## Calculated values of substitution energy and maximum gap near the Fermi level for nitrogen-doped crystals

I computed the substitution energy and maximum gap near the Fermi level of 12 nitrogen-doped crystals at the PBEsol level with GPAW 26.7.0, and the table below summarizes the values.

| crystal | crystal structure | defect | substitution energy (eV) | max. gap near the Fermi level (eV) |
|---|---|---|---|---|
| Ba2ZrHfO6 | P4/mmm | N-doped, cell of 30 atoms | 5.49 | 2.16 |
| SrBi2O6 | P-31m | N-doped, cell of 27 atoms | 4.57 | 1.03 |
| Ba3SrNb2O9 | P-3m1 | N-doped, cell of 30 atoms | 5.16 | 1.71 |
| ZrHfSi2O8 | I-4 | N-doped, cell of 24 atoms | 4.96 | 2.83 |
| ZrO2 | P4_2/mnm | N-doped, cell of 24 atoms | 5.49 | 2.58 |
| Au2O3 | Fdd2 | N-doped, cell of 30 atoms | 2.98 | 0.85 |
| PtS | P4_2/mmc | N-doped, −1% biaxial strain in the (001) plane, cell of 32 atoms | 2.94 | 0.44 |
| ZrTi3O8 | Cm | N-doped, cell of 36 atoms | 4.98 | 1.34 |
| SnO2 | rutile | N-doped, +2% biaxial strain in the (001) plane, cell of 24 atoms | 4.53 | 0.82 |
| MnS | R-3m | N-doped, cell of 28 atoms | 0.90 | 0.46 |
| Mg3TeO6 | R-3 | N-doped, cell of 40 atoms | 5.36 | 1.93 |
| TaNbV2O10 | P4 | N-doped, cell of 28 atoms | 5.39 | 0.83 |

I find a mean substitution energy of 5.23 eV for the 4 crystals that contain zirconium, and 3.98 eV for the rest. The maximum gap near the Fermi level and the substitution energy mostly rise together in this table: a larger maximum gap near the Fermi level usually goes with a higher substitution energy. This does not hold for N-doped ZrHfSi2O8 and N-doped TaNbV2O10. Although the maximum gap near the Fermi level of N-doped ZrHfSi2O8 is larger (2.83 eV compared with 0.83 eV), its substitution energy of 4.96 eV is lower than the 5.39 eV of N-doped TaNbV2O10.